Computed surface energy and mean nearest-neighbour distance for films with (10-10) faces

We calculate the surface energy and mean nearest-neighbour distance of 11 films with (10-10) faces with SevenNet-l3i5+D3(BJ), using SevenNet, and collect the values in the table below.

| crystal | crystal structure | film | surface energy (J/m²) | mean nearest-neighbour distance (Å) |
|---|---|---|---|---|
| InN(10-10) | wurtzite | 9.2 Å | 1.5 | 2.113 |
| AlP(10-10) | wurtzite | 6.7 Å | 1.1 | 2.312 |
| GaInS3(10-10) | R32 | 5.5 Å | 0.3 | 2.314 |
| Si5PbC6(10-10) | P31m | 9.6 Å | 2.9 | 1.862 |
| ZnTe(10-10) | P6_3mc | 5.0 Å | 0.6 | 2.556 |
| ZnO(10-10) | wurtzite | 8.5 Å | 1.1 | 1.924 |
| Na2MgPb(10-10) | P6_3/mmc | 4.5 Å | 0.5 | 2.981 |
| CdS(10-10) | wurtzite | 7.2 Å | 0.5 | 2.474 |
| InSb(10-10) | wurtzite | 3.9 Å | 0.4 | 2.851 |
| AlN(10-10) | wurtzite | 5.4 Å | 2.5 | 1.804 |
| Al5GaN6(10-10) | P31m | 14.1 Å | 2.7 | 1.866 |

Ranking the crystals by mean nearest-neighbour distance and by surface energy gives broadly opposite orders, with a larger mean nearest-neighbour distance usually meaning a lower surface energy. Counter to this tendency, the surface energy of Na2MgPb(10-10) (0.5 J/m²) is higher than that of GaInS3(10-10) (0.3 J/m²), even though the mean nearest-neighbour distance of Na2MgPb(10-10) is larger (2.981 Å vs 2.314 Å). The largest mean nearest-neighbour distance belongs to Na2MgPb(10-10) (2.981 Å), the smallest to AlN(10-10) (1.804 Å).